## Calculated minimum optical phonon frequency, formation energy, density of states near the Fermi level and bulk modulus of crystals that contain germanium

The minimum optical phonon frequency, formation energy, density of states near the Fermi level and bulk modulus of 11 crystals that contain germanium are listed below. They were computed with the unnamed code, using PBE.

```
crystal            min. optical phonon at Γ (cm⁻¹)  formation energy (eV/atom)  DOS within 0.2 eV of the Fermi level (states/eV per atom)  bulk modulus (GPa)
Na2CdGe (F-43m)                                 99                     -0.0976                                                        0.1                29.4
SiGe4Pb3 (P-43m)                                29                      0.2434                                                        0.2                41.1
Na2Au2GePb (Cm)                                 39                     -0.2789                                                        0.3                41.8
LaSiGe (I-4m2)                                  87                     -0.6639                                                        0.4                68.4
ZrTiSi2Ge2 (F222)                              108                     -0.4770                                                        0.4               122.2
HfTiSi2Ge2 (F222)                              109                     -0.4404                                                        0.4               124.6
PdPtSiGe (Pmc2_1)                               62                     -0.5104                                                        0.3               142.5
TiTaSi2Ge2 (F222)                              120                     -0.3965                                                        0.3               143.9
TaWSi2Ge2 (C2/m)                               130                     -0.1851                                                        0.3               178.2
WMoSi2Ge2 (Cm)                                 129                     -0.1978                                                        0.2               187.2
WSiGe (I4mm)                                   177                     -0.1042                                                        0.2               193.4
```

Most crystals with a higher bulk modulus also have a higher minimum optical phonon frequency. The rule is not strict. Na2Au2GePb does not fit the pattern when set beside Na2CdGe. Its bulk modulus is higher (41.8 GPa against 29.4 GPa). Its minimum optical phonon frequency is lower (39 cm⁻¹ against 99 cm⁻¹). The mean minimum optical phonon frequency is 145 cm⁻¹ for the 3 crystals that contain tungsten. It is 82 cm⁻¹ for the remaining crystals.